Calculated band gap on the k-point mesh and maximum atomic spin moment of crystals that contain potassium

Here we have calculated the band gap on the k-point mesh and maximum atomic spin moment for 8 crystals that contain potassium, using r2SCAN as the method and VASP as the program, and collected the results in a table. The structures used here were not relaxed with the same method but had been relaxed beforehand with PBE+U. Zero stands for any gap under 0.1 eV. The mean atomic mass is listed only for comparison, since it can be found from the formula without any calculation.

```json
[
  {"crystal": "KCrGe3O8", "structure": "P-1", "gap on the k-point mesh (eV)": 2.3, "max. spin moment of an atom (μB)": 2.87, "mean atomic mass (u)": 33.6},
  {"crystal": "RbKCo2F8", "structure": "Pmmn", "gap on the k-point mesh (eV)": 1.3, "max. spin moment of an atom (μB)": 3.19, "mean atomic mass (u)": 32.9},
  {"crystal": "K4Zr3V2O12", "structure": "P-3m1", "gap on the k-point mesh (eV)": 0.8, "max. spin moment of an atom (μB)": 1.13, "mean atomic mass (u)": 34.5},
  {"crystal": "KCoAgO2", "structure": "P-1", "gap on the k-point mesh (eV)": 0.0, "max. spin moment of an atom (μB)": 2.79, "mean atomic mass (u)": 47.6},
  {"crystal": "K2MnCr2O7", "structure": "P2_1", "gap on the k-point mesh (eV)": 0.4, "max. spin moment of an atom (μB)": 4.37, "mean atomic mass (u)": 29.1},
  {"crystal": "K2Mn4O7", "structure": "P-31m", "gap on the k-point mesh (eV)": 0.0, "max. spin moment of an atom (μB)": 4.29, "mean atomic mass (u)": 31.5},
  {"crystal": "K6CoO4", "structure": "P6_3mc", "gap on the k-point mesh (eV)": 0.4, "max. spin moment of an atom (μB)": 2.55, "mean atomic mass (u)": 32.5},
  {"crystal": "K2Nb4V2O13", "structure": "C2/m", "gap on the k-point mesh (eV)": 0.1, "max. spin moment of an atom (μB)": 2.38, "mean atomic mass (u)": 36.2}
]
```

As a rule of thumb for this table, a higher mean atomic mass mostly comes with a smaller maximum atomic spin moment, even if not every pair of crystals follows it. The comparison of KCrGe3O8 with K6CoO4 goes against the trend. Although KCrGe3O8 has the higher mean atomic mass of the two, 33.6 u rather than 32.5 u, its maximum atomic spin moment is larger: 2.87 μB against 2.55 μB.